**Lattice parameter a, formation energy, minimum optical phonon frequency and maximum zone-centre phonon frequency without LO shift computed for crystals of space group I-42m that contain tellurium**

For 7 crystals of space group I-42m that contain tellurium, the table gives the lattice parameter a, formation energy, minimum optical phonon frequency and maximum zone-centre phonon frequency without LO shift as calculated in MACE at the MACE-MPA-0 level.

```
crystal     a (Å)  formation energy (eV/atom)  min. optical phonon at Γ (cm⁻¹)  max. phonon at Γ, no LO shift (cm⁻¹)
ZnAu2SnTe4   6.41                      −0.204                             24.1                                   155
Ca2GaCuTe4   6.54                      −0.766                             38.4                                   191
Cu2HgSiTe4   6.23                      −0.145                             38.6                                   319
Zn2GaAgTe4   6.31                      −0.404                             40.4                                   191
Mn2InCuTe4   6.33                      −0.236                             51.0                                   173
AlCo2AgTe4   6.11                      −0.075                             51.2                                   283
Zn2GaCuTe4   6.17                      −0.402                             55.3                                   185
```

The lattice parameter a is largest for Ca2GaCuTe4, at 6.54 Å, and smallest for AlCo2AgTe4, at 6.11 Å. Crystals with a higher minimum optical phonon frequency mostly have a smaller lattice parameter a. Mn2InCuTe4 and Cu2HgSiTe4 run counter to this tendency. The minimum optical phonon frequency of Mn2InCuTe4 (51.0 cm⁻¹) exceeds that of Cu2HgSiTe4 (38.6 cm⁻¹), whereas the lattice parameter a of Mn2InCuTe4 (6.33 Å) is larger than that of Cu2HgSiTe4 (6.23 Å).